For 19 crystals of the Cu3Au type, maximum zone-centre phonon frequency without LO shift, lattice parameter a and minimum optical phonon frequency were computed using SevenNet-l3i5 in SevenNet 0.13.0, and the results are collected below. Unlike the other columns, the mean atomic mass needs no calculation, only the formula.

| crystal | max. phonon at Γ, no LO shift (cm⁻¹) | a (Å) | min. optical phonon at Γ (cm⁻¹) | mean atomic mass (u) |
|---|---|---|---|---|
| ScIn3 | 133 | 4.536 | 69.92 | 97 |
| Fe3Sb | 227 | 3.792 | 61.05 | 72 |
| AlFe3 | 351 | 3.647 | 189.09 | 49 |
| YIn3 | 99 | 4.654 | 59.61 | 108 |
| ScGa3 | 198 | 4.124 | 102.07 | 64 |
| VPd3 | 228 | 3.906 | 59.37 | 93 |
| Cu3Pd | 234 | 3.716 | 136.06 | 74 |
| ZrNi3 | 267 | 3.747 | 139.62 | 67 |
| Nb3Si | 234 | 4.085 | 128.02 | 77 |
| ZnNi3 | 261 | 3.570 | 170.74 | 60 |
| Ni3Si | 307 | 3.497 | 160.81 | 51 |
| ZnAg3 | 151 | 4.098 | 78.77 | 97 |
| YPt3 | 194 | 4.129 | 101.40 | 169 |
| Ti3Sn | 187 | 4.167 | 99.84 | 66 |
| Cu3Au | 202 | 3.773 | 109.35 | 97 |
| Fe3Ge | 197 | 3.658 | 122.09 | 60 |
| ZnCu3 | 240 | 3.668 | 158.48 | 64 |
| ScAl3 | 269 | 4.117 | 184.81 | 31 |
| ZnAu3 | 128 | 4.100 | 46.92 | 164 |

The lattice parameter a ranges from 3.497 Å for Ni3Si to 4.654 Å for YIn3. Broadly, where the lattice parameter a is larger, the maximum zone-centre phonon frequency without LO shift is lower. ScAl3 and Fe3Ge go against this: ScAl3 has the larger lattice parameter a (4.117 Å against 3.658 Å), yet its maximum zone-centre phonon frequency without LO shift is higher, 269 cm⁻¹ against 197 cm⁻¹. The 3 crystals that contain nickel have a mean lattice parameter a of 3.605 Å. The others average 4.011 Å. With lattice parameters a of 4.117 Å and 4.100 Å, ScAl3 and ZnAu3 are close, but their maximum zone-centre phonon frequencies without LO shift of 269 cm⁻¹ and 128 cm⁻¹ are not. In ZnCu3 3.668 Å, ZnAg3 4.098 Å, ZnAu3 4.100 Å, only one element changes, moving down its group, and each step raises the lattice parameter a.